In the table, 15 crystals of space group R3 appear with their mean nearest-neighbour distance, density and formation energy. Each value was calculated with PBEsol in GPAW.

\begin{tabular}{lrrr}
\hline
crystal & mean nearest-neighbour distance (Å) & density (g/cm³) & formation energy (eV/atom) \\
\hline
Si6Ge7Sn & 2.42 & 4.24 & 0.0351 \\
Ru4Ge3C & 2.18 & 9.85 & 0.0137 \\
Al4NiAg3 & 2.54 & 6.72 & -0.1728 \\
Li2WSnTe6 & 2.74 & 6.21 & -0.1847 \\
Zr3Nb3SnSb & 2.76 & 8.40 & -0.3219 \\
MnCdCu2Cl6 & 2.30 & 3.86 & -0.8235 \\
MnIn2CdCl6 & 2.61 & 3.68 & -0.9525 \\
MnRu2BiO6 & 2.00 & 8.28 & -1.0170 \\
MnFeRuBiO6 & 1.97 & 7.60 & -1.1399 \\
Mg6TeSeS4 & 2.48 & 2.70 & -1.2707 \\
Cd2WGeO6 & 1.96 & 7.17 & -1.5229 \\
ScFeBi2O6 & 2.06 & 7.88 & -1.8113 \\
HfFe2PbO6 & 2.02 & 8.36 & -1.8282 \\
AlGa2InO6 & 1.95 & 6.14 & -2.1063 \\
Ti3AlO6 & 1.94 & 4.48 & -2.9317 \\
\hline
\end{tabular}

The formation energy was highest for Si6Ge7Sn and lowest for Ti3AlO6, with values of 0.0351 eV/atom and -2.9317 eV/atom. On the whole, the formation energy was higher where the mean nearest-neighbour distance was larger. One exception was MnIn2CdCl6. Its mean nearest-neighbour distance of 2.61 Å was larger than the 2.18 Å of Ru4Ge3C, but its formation energy of -0.9525 eV/atom was lower than the 0.0137 eV/atom of Ru4Ge3C. Another departure appeared when Zr3Nb3SnSb was compared with Si6Ge7Sn. Although Zr3Nb3SnSb had a larger mean nearest-neighbour distance (2.76 Å versus 2.42 Å), the formation energy we obtained for it, -0.3219 eV/atom, was lower than that of Si6Ge7Sn, which was 0.0351 eV/atom. We split the table into the 7 crystals that contain oxygen and the others. The mean formation energy was -1.7653 eV/atom for the first group and -0.4597 eV/atom for the second.